This table covers 7 crystals of space group F-43m. The columns give transverse speed of sound and lattice parameter a, calculated with PBEsol using ABINIT.

```
crystal	transverse speed of sound (km/s)	a (Å)
SnSiO4	2.9	8.133
TaW2Mo	2.8	6.348
TiSiO4	3.7	7.891
TaNbW2	2.3	6.411
Li2ZnAl	3.7	6.140
LiMgRhSn	2.7	6.348
TaRuW2	2.7	6.293
```

For the 3 crystals that contain tantalum, the mean transverse speed of sound is 2.6 km/s. For the rest it is 3.2 km/s. The transverse speed of sound and the lattice parameter a show no clear relation in this table.